**Computed outward shift of the neighbours and maximum shift of a host atom of zinc vacancies in crystals that contain oxygen**

For 18 zinc vacancies in crystals that contain oxygen, PBEsol calculations in Quantum ESPRESSO 7.5 yield the outward shift of the neighbours and maximum shift of a host atom shown in the table.

```
crystal	crystal structure	defect	mean outward shift of neighbours (Å)	max. shift of a host atom (Å)
Mn2ZnO4	I4_1/amd	Zn vacancy, cell of 27 atoms	0.31	0.49
Zn5CdO6	R3	Zn vacancy (site 1 of 3), cell of 23 atoms	0.24	0.50
MgZn4CdO6	P3m1	Zn vacancy (site 3 of 4), cell of 35 atoms	0.23	0.26
MgZn2O3	R3	Zn vacancy (site 2 of 2), cell of 23 atoms	0.22	0.29
MgZn5O6	Cm	Zn vacancy (site 5 of 5), cell of 35 atoms	0.21	0.30
MgZn4O5	Cm	Zn vacancy (site 3 of 4), cell of 29 atoms	0.21	0.22
MgZn3O4	Pm	Zn vacancy (site 2 of 3), cell of 31 atoms	0.19	0.22
ZnCdO2	P3m1	Zn vacancy (site 1 of 2), cell of 31 atoms	0.19	0.22
MgZnO2	R-3m	Zn vacancy, +2.4% biaxial strain in the (0001) plane, cell of 27 atoms	0.16	0.16
Zn3CdO4	P3m1	Zn vacancy (site 1 of 3), cell of 31 atoms	0.16	0.17
InGaZnO4	R3m	Zn vacancy, cell of 27 atoms	0.15	0.18
Mg3ZnO4	Pm-3m	Zn vacancy, cell of 31 atoms	0.14	0.14
ZnPbO2	P4/nmm	Zn vacancy, cell of 31 atoms	0.13	0.22
Mg2ZnO3	P-3m1	Zn vacancy, +3% biaxial strain in the (0001) plane, cell of 23 atoms	0.11	0.11
Zn2SiO4	I-42d	Zn vacancy, cell of 27 atoms	0.09	0.11
Zn2Al3GaO8	R-3m	Zn vacancy, cell of 27 atoms	0.09	0.11
ZnSiO3	R32	Zn vacancy, cell of 39 atoms	0.04	0.35
ZnBe3O4	I-42m	Zn vacancy, +0.5% biaxial strain in the (001) plane, cell of 39 atoms	0.03	0.06
```

- The maximum shift of a host atom and the outward shift of the neighbours mostly increase together across the table.
- Compare the Zn vacancy in ZnSiO3 and the Zn vacancy in MgZnO2. The maximum shift of a host atom of the Zn vacancy in ZnSiO3 is larger, 0.35 Å against 0.16 Å, yet its outward shift of the neighbours of 0.04 Å is smaller than the 0.16 Å of the Zn vacancy in MgZnO2.
- The outward shift of the neighbours ranges from 0.03 Å for the Zn vacancy in ZnBe3O4 up to 0.31 Å for the Zn vacancy in Mn2ZnO4.